Volume per atom, band gap and density for crystals of space group P4/mmm that contain oxygen

Set: 19 crystals of space group P4/mmm that contain oxygen. Quantities: volume per atom, band gap and density. Source: revTPSS calculations in VASP. The mean atomic mass was not computed in these runs. It is set by the composition.

```
crystal    volume per atom (Å³)  band gap (eV)  density (g/cm³)  mean atomic mass (u)
SrZrAl2O6                10.104          1.757             5.40                 32.88
BaHfAl2O6                10.441          2.070             7.41                 46.58
MgCdO2                   11.775          0.309             5.95                 42.18
KLaTi2O6                 12.086          1.913             5.08                 36.97
Mg2TiSnO6                12.102          1.052             4.27                 31.12
TiGe2SnO6                12.318          1.563             5.50                 40.78
TiSnPb2O6                12.903          1.894             8.71                 67.70
Ba2TaAlO6                12.912          0.855             7.44                 57.86
Sr2TiSnO6                12.950          1.989             5.61                 43.78
Sr2HfTiO6                13.098          1.910             6.31                 49.76
Sr2ZrTiO6                13.323          1.902             5.11                 41.03
ScTaPb2O6                13.456          2.026             9.09                 73.63
HfSn3O6                  13.672          1.771             7.66                 63.06
KLaSn2O6                 13.714          1.452             6.19                 51.14
Ba2ZrTiO6                13.923          1.899             6.08                 50.97
K2TaBiO6                 13.938          0.000             6.72                 56.41
Mg2SO                    13.975          3.261             2.87                 24.17
KLaZr2O6                 14.200          3.117             5.34                 45.64
Yb2SO                    18.047          2.087             9.07                 98.54
```

Top of the range in density: ScTaPb2O6, 9.09 g/cm³. Bottom: Mg2SO, 2.87 g/cm³. A higher mean atomic mass usually goes with a higher density in this table. Not all pairs follow the trend. KLaSn2O6 has a higher mean atomic mass than BaHfAl2O6 (51.14 u vs. 46.58 u). Its density is lower, though: 6.19 g/cm³ vs. 7.41 g/cm³. The volume per atom is 13.714 Å³ for KLaSn2O6 and 10.441 Å³ for BaHfAl2O6. The extra room outweighs the heavier atoms. That is why KLaSn2O6 is the less dense crystal. Among the 3 crystals that contain magnesium, the mean density is 4.36 g/cm³. Among the others it is 6.67 g/cm³.